**Crystals that contain lithium: calculated mean nearest-neighbour distance, density and minimum direct gap**

The following table summarizes the mean nearest-neighbour distance, density and minimum direct gap of 8 crystals that contain lithium, as calculated with VASP at the PBEsol level.

```
crystal      structure  mean nearest-neighbour distance (Å)  density (g/cm³)  minimum direct gap (eV)
NaLiB2Cl8         Amm2                                1.984            2.006                     5.66
Li2HfN2          P-3m1                                2.087            7.509                     2.66
LiAg2PS4         I-42m                                2.224            3.860                     1.78
LiMg14SbO16     P4/mmm                                2.059            3.844                     1.47
Li3AgSe2          R-3m                                2.519            4.683                     1.43
Li2Zn3Te4        P-43m                                2.662            5.116                     1.37
Li3AuSe2          Cmme                                2.379            4.207                     1.34
LiAgTe            Pnma                                2.740            6.340                     0.54
```

On the whole, crystals with a larger minimum direct gap are found to have a smaller mean nearest-neighbour distance. An exception is found for Li2HfN2 and LiMg14SbO16. The minimum direct gap of Li2HfN2 is larger (2.66 eV against 1.47 eV), yet its mean nearest-neighbour distance is larger (2.087 Å against 2.059 Å). The minimum direct gap ranges from 0.54 eV for LiAgTe to 5.66 eV for NaLiB2Cl8.